Crystals of space group Cm and their lattice parameter c, density and longitudinal speed of sound

The lattice parameter c, density and longitudinal speed of sound given here for 6 crystals of space group Cm are calculated values, obtained with r2SCAN in the unnamed plane-wave code. The column of mean atomic mass is taken from the formulae and does not depend on the calculations.

```
crystal     mean atomic mass (u)  c (Å)  density (g/cm³)  longitudinal speed of sound (km/s)
Si2GeSn3N8                    43  5.991              6.4                                 7.7
SiGe2Sn3N8                    46  6.040              6.7                                 7.6
In2BAsP2                      63  5.663              5.0                                 5.3
AlIn2AsP2                     66  5.826              4.4                                 5.2
ZnCdO2                        52  5.425              6.3                                 5.1
GaIn2AsP2                     73  5.837              4.9                                 4.9
```

The longitudinal speed of sound ranges from 4.9 km/s for GaIn2AsP2 to 7.7 km/s for Si2GeSn3N8. A higher mean atomic mass is in general accompanied by a lower longitudinal speed of sound. The tendency is not followed by In2BAsP2 and ZnCdO2. Although the mean atomic mass of In2BAsP2 is higher (63 u against 52 u), its longitudinal speed of sound is higher than that of ZnCdO2 (5.3 km/s against 5.1 km/s). Crystals that contain indium, 3 in number, average 5.1 km/s in longitudinal speed of sound, while the remaining crystals average 6.8 km/s.